### Table of density and lattice parameter a for crystals of space group I4_1/a

Here are 13 crystals of space group I4_1/a with their density and lattice parameter a, calculated with MACE-MPA-0+D3(BJ) using MACE 0.3.16.

```
crystal  density (g/cm³)   a (Å)
ZrSiO4               5.0  4.7635
HfSiO4               7.7  4.7375
ZrSnO4               6.5  5.1375
LuVO4                7.0  4.9996
HfGeO4               8.4  4.8859
GeSnS4               3.7  5.1262
ZrTiO4               5.1  4.9889
SiGeS4               3.0  4.8392
HfSnO4               8.7  5.0995
BiVO4                7.0  5.1419
ZrGeO4               5.9  4.9155
ZrHfO4               8.2  5.0926
ThGeO4               8.0  5.1643
```

For these crystals, the lattice parameter a does not follow the density in any obvious way. The 4 crystals that contain hafnium have a mean density of 8.2 g/cm³, and the others one of 5.7 g/cm³.